The table lists the change in volume per atom and distance to the site's neighbours of 14 point defects in crystals that contain molybdenum, which we calculate with PBE+D3(BJ) in VASP 6.6.1.

```
crystal     crystal structure                                                               defect  change in volume (%)  mean distance to neighbours (Å)
HfMoSe4                 P-3m1                                                             12.5% Sb                   0.5                             3.07
TiMoS4                  P-6m2                                           Bi-doped, cell of 24 atoms                   3.3                             3.03
MoSeS                  P6_3mc                                           Bi-doped, cell of 24 atoms                   3.9                             2.85
WMoSe4                   Pmma                                            I-doped, cell of 24 atoms                   1.4                             2.76
W2Mo2Se5S3               P3m1                                           Sb-doped, cell of 36 atoms                   2.1                             2.71
Nb2Mo2Se7S               P3m1                                                               25% Sb                   2.1                             2.71
MoS2                 P6_3/mmc                                                               25% As                   1.2                             2.67
TaMoTe2S2               P-6m2                                           Br-doped, cell of 24 atoms                   1.3                             2.63
ZrMoS4                  P-6m2                                           Se-doped, cell of 24 atoms                   0.8                             2.57
WMoS4                   P-6m2   Sb-doped, −3% biaxial strain in the (0001) plane, cell of 24 atoms                   0.6                             2.52
NbMoSe4                 P-6m2                                                               25% Cl                  -2.0                             2.52
TaMoSe2S2                P3m1  P-doped, −1.5% biaxial strain in the (0001) plane, cell of 24 atoms                  -1.2                             2.41
TaMoS4                  P-6m2                                           Re-doped, cell of 24 atoms                  -1.7                             2.40
WMo3S8                  P-6m2                                                             11.1% Re                  -0.4                             2.39
```

- At 3.07 Å, the distance to the site's neighbours of HfMoSe4 with 12.5% Sb exceeds that of every other crystal here, and at 2.39 Å, the distance to the site's neighbours of WMo3S8 with 11.1% Re falls below all the rest.
- Crystals with a larger change in volume per atom mostly have a larger distance to the site's neighbours as well.
- An exception is Sb-doped W2Mo2Se5S3, whose change in volume per atom of 2.1 % is larger than that of HfMoSe4 with 12.5% Sb (0.5 %), while its distance to the site's neighbours, 2.71 Å, is smaller than that of HfMoSe4 with 12.5% Sb, 3.07 Å.
- For the 3 crystals that contain tantalum, the mean distance to the site's neighbours is 2.48 Å, while the remaining crystals average 2.71 Å.